Crystals of three elements, calculated Fermi velocity and density of states near the Fermi level

The table below lists the Fermi velocity and density of states near the Fermi level of 11 crystals of three elements, calculated with r2SCAN in GPAW 26.7.0. The structures used here had been relaxed beforehand with rev-vdW-DF2. Unlike the other columns, the mean atomic mass followed directly from the formula.

| crystal | mean Fermi velocity (×10⁵ m/s) | mean atomic mass (u) | DOS within 0.2 eV of the Fermi level (states/eV per atom) |
|---|---|---|---|
| FeNiSe2 (P-4m2) | 2.8 | 68.1 | 0.8 |
| FeCoTe2 (P-4m2) | 3.0 | 92.5 | 0.6 |
| ZrSiC2 (P-6m2) | 3.2 | 35.8 | 0.3 |
| Ni2SeS (P4mm) | 3.3 | 57.1 | 1.1 |
| BSbN2 (P-6m2) | 3.6 | 40.1 | 0.4 |
| MnFeSe2 (P-4m2) | 4.0 | 67.2 | 0.4 |
| ZnCuO2 (P4mm) | 5.5 | 40.2 | 0.2 |
| Hg2SeS (Amm2) | 6.2 | 128.1 | 0.3 |
| GaBSb2 (P-6m2) | 8.3 | 81.0 | 0.4 |
| SiPbC2 (Pmm2) | 8.3 | 64.8 | 0.3 |
| HgSnS2 (P4mm) | 8.9 | 95.9 | 0.2 |

There was a general trend in the table for the Fermi velocity to be lower when the density of states near the Fermi level was higher. The trend did not hold for MnFeSe2 and ZrSiC2: MnFeSe2 had the higher density of states near the Fermi level (0.4 states/eV per atom, against 0.3 states/eV per atom for ZrSiC2), but its Fermi velocity, 4.0 ×10⁵ m/s, was higher than that of ZrSiC2, 3.2 ×10⁵ m/s. Of the crystals in the table, HgSnS2 had the highest Fermi velocity (8.9 ×10⁵ m/s) and FeNiSe2 the lowest Fermi velocity (2.8 ×10⁵ m/s). For the 3 crystals that contain iron, the mean Fermi velocity came to 3.3 ×10⁵ m/s, compared with 5.9 ×10⁵ m/s for the others.